For 10 sheets that contain tellurium, the table gives the electron affinity, ionisation energy and band gap. These values come from calculations with HSE06@PBE, carried out in GPAW 26.7.0. The geometry of each crystal comes from an earlier relaxation with PBE+D3(BJ).

```
crystal                                   form  electron affinity (eV)  ionisation energy (eV)  band gap (eV)
WTeSe                                 4 layers                   3.198                   4.243          1.044
GaTe                                  3 layers                   3.860                   4.915          1.034
Sb2Te3                                2 layers                   3.899                   4.736          0.837
BiSbTe3       turned 180°, Te over a deeper Te                   4.118                   4.885          0.767
Bi2Te3                                3 layers                   4.267                   4.995          0.727
BiSbTeSe2                         single layer                   4.430                   5.814          1.384
CaAsTe3                               2 layers                   4.495                   5.901          1.406
Bi2Te2Se                              3 layers                   4.521                   5.127          0.606
Hf3TeSe5                          single layer                   4.535                   5.591          1.056
In2Sb2Te3Se3                      single layer                   4.737                   5.666          0.929
```

Of all the crystals listed, In2Sb2Te3Se3 has the largest electron affinity (4.737 eV) and WTeSe the smallest (3.198 eV). The electron affinity and the ionisation energy tend to move together. A larger electron affinity usually comes with a higher ionisation energy, but not in every case.

The tendency does not always hold. For Bi2Te2Se the electron affinity is 4.521 eV, for BiSbTeSe2 it is 4.430 eV. The ionisation energy of Bi2Te2Se is 5.127 eV, which is lower than the 5.814 eV of BiSbTeSe2. We see the same kind of departure with Hf3TeSe5 and CaAsTe3. Here the electron affinity is larger for Hf3TeSe5 (4.535 eV) than for CaAsTe3 (4.495 eV), and still the ionisation energy of Hf3TeSe5 is lower, at 5.591 eV as opposed to 5.901 eV for CaAsTe3.